**The Debye temperature, elastic constant C13 and volume per atom of crystals that contain gallium**

Here are the Debye temperature, elastic constant C13 and volume per atom I calculated for 9 crystals that contain gallium, using PET-MAD-S 1.6+D3(BJ) as implemented in UPET.

```
crystal     structure  elastic Debye temperature (K)  C13 (GPa)  volume per atom (Å³)
Sc2GaN3         P-3m1                            749        106                 10.51
AlGa2N3          P3m1                            705         83                 10.96
AlGaInN3         P3m1                            563         93                 12.27
GaInP2          P-4m2                            346         57                 22.54
GaAs         wurtzite                            324         27                 22.46
Ga3SbAsP         P3m1                            316         31                 23.48
GaIn2As2P       P-4m2                            280         49                 25.18
Ga2InSbAs2       P3m1                            258         32                 26.21
GaCd2AgS4       I-42m                            223         58                 23.02
```

The elastic constant C13 tends to move opposite to the volume per atom, in the sense that crystals whose volume per atom is larger mostly have a lower elastic constant C13. An example that does not follow the pattern is GaIn2As2P, whose volume per atom of 25.18 Å³ exceeds the 22.46 Å³ of GaAs, while the elastic constant C13 of GaIn2As2P (49 GPa) is higher than that of GaAs (27 GPa). Of all the crystals in the table, Sc2GaN3 has the highest elastic constant C13, at 106 GPa, while GaAs has the lowest, at 27 GPa. The 3 crystals that contain nitrogen have a mean elastic constant C13 of 94 GPa, while the others average 42 GPa.